### Point defects in crystals that contain oxygen, gap between filled and empty levels and maximum shift of a host atom

Below are 6 point defects in crystals that contain oxygen with their gap between filled and empty levels and maximum shift of a host atom. All values were calculated in the unnamed plane-wave code at the HSE06 level.

```
crystal	crystal structure	defect	gap between filled and empty levels (eV)	max. shift of a host atom (Å)
Y2CN2O2	P6_3/mmc	C vacancy, cell of 41 atoms	2.3	0.586
SrTiO3	I4/mcm	O interstitial, cell of 41 atoms	3.4	0.692
Ca2PtO4	Pbam	O vacancy (next to 4 Ca and 1 Pt), cell of 27 atoms	2.4	0.243
CdSnO3	R3c	F interstitial, cell of 41 atoms	1.8	0.768
CdSiSnO5	C2/c	Si-on-Sn antisite, cell of 48 atoms	3.9	0.263
Y3Sc2Al3O12	Ia-3d	Sc-on-Y antisite, cell of 80 atoms	6.0	0.105
```

There is a general tendency here for a larger maximum shift of a host atom to go with a smaller gap between filled and empty levels. The O interstitial in SrTiO3 goes against this: its maximum shift of a host atom is larger than that of the C vacancy in Y2CN2O2 (0.692 Å against 0.586 Å), yet its gap between filled and empty levels of 3.4 eV is larger than the 2.3 eV of the C vacancy in Y2CN2O2. Of all entries, the Sc-on-Y antisite in Y3Sc2Al3O12 shows the largest gap between filled and empty levels (6.0 eV) and the F interstitial in CdSnO3 the smallest (1.8 eV).